**Crystals of space group R-3: density, band gap and volume per atom**

The density, band gap and volume per atom given here for 13 crystals of space group R-3 were obtained by calculation, using PBEsol as implemented in VASP 6.6.1. The column with the mean atomic mass is derived from the formula of each crystal rather than calculated.

```
crystal     density (g/cm³)  mean atomic mass (u)  band gap (eV)  volume per atom (Å³)
InMo6S8               5.850                 63.13            0.0                17.921
Li8VO6                2.783                 13.50            0.0                 8.053
TaNbAl10              4.694                 45.31            0.0                16.027
Ag6Au                12.008                120.60            0.0                16.678
La3Ir2               10.425                160.23            0.0                25.521
La3Pd2                7.820                125.91            0.0                26.737
La2MnCoO6             7.173                 48.77            0.0                11.290
LaSn2BiO6             6.913                 68.13            1.1                16.364
BaNi2N2O8             5.017                 31.59            1.2                10.456
VTlO3                 4.180                 60.66            1.3                24.100
Li16Nb2P8O            2.198                 20.76            1.8                15.685
HfCdO3                8.659                 67.78            3.0                12.998
BaZrB2O6              4.402                 34.62            4.3                13.059
```

Crystals with a higher mean atomic mass mostly have a larger volume per atom as well, though not in every case. Compare La2MnCoO6 with Li16Nb2P8O. Although La2MnCoO6 has the higher mean atomic mass (48.77 u, against 20.76 u for Li16Nb2P8O), its volume per atom of 11.290 Å³ is smaller than the 15.685 Å³ of Li16Nb2P8O. The volume per atom ranges from 8.053 Å³ for Li8VO6 to 26.737 Å³ for La3Pd2.